The values in the table below are the ionisation energy, electron affinity and band gap of 12 films with (0001) faces, calculated with r2SCAN using the unnamed plane-wave code.

| crystal | crystal structure | film | ionisation energy (eV) | electron affinity (eV) | band gap (eV) |
|---|---|---|---|---|---|
| Si3As3N(0001) | P6_3/m | 7.7 Å | 5.0 | 4.19 | 0.793 |
| Ge3N4(0001) | P6_3/m | 7.8 Å | 6.2 | 4.97 | 1.189 |
| Sn3N4(0001) | P6_3/m | 3.5 Å | 6.3 | 4.73 | 1.542 |
| Si3N4(0001) | P6_3/m | 4.4 Å | 6.0 | 4.31 | 1.681 |
| In2O3(0001) | R-3c | 7.3 Å | 6.7 | 4.62 | 2.116 |
| GaInO3(0001) | R-3 | 19.1 Å | 6.3 | 3.92 | 2.343 |
| C(0001) | P6_3/mmc | 12.5 Å, H-capped | 3.2 | 0.43 | 2.753 |
| MgTiO3(0001) | R-3 | 9.4 Å | 4.5 | 1.65 | 2.846 |
| TiZnO3(0001) | R-3 | 18.4 Å | 6.6 | 3.06 | 3.543 |
| SiO2(0001) | P3_221 | 5.4 Å | 8.6 | 4.32 | 4.266 |
| LaOF(0001) | R-3m | 13.4 Å | 5.8 | 1.32 | 4.473 |
| MgGeO3(0001) | R-3 | 18.6 Å | 5.8 | 1.20 | 4.640 |

The band gap and the electron affinity broadly run against each other here, so that a larger band gap usually comes with a smaller electron affinity. In2O3(0001) and Si3As3N(0001) go against the trend. With a band gap of 2.116 eV, In2O3(0001) lies above Si3As3N(0001) at 0.793 eV, while its electron affinity is larger, at 4.62 eV against 4.19 eV. The mean band gap is 1.301 eV for the 4 crystals that contain nitrogen and 3.373 eV for all the others. The largest band gap belongs to MgGeO3(0001) and the smallest band gap belongs to Si3As3N(0001), with values of 4.640 eV and 0.793 eV.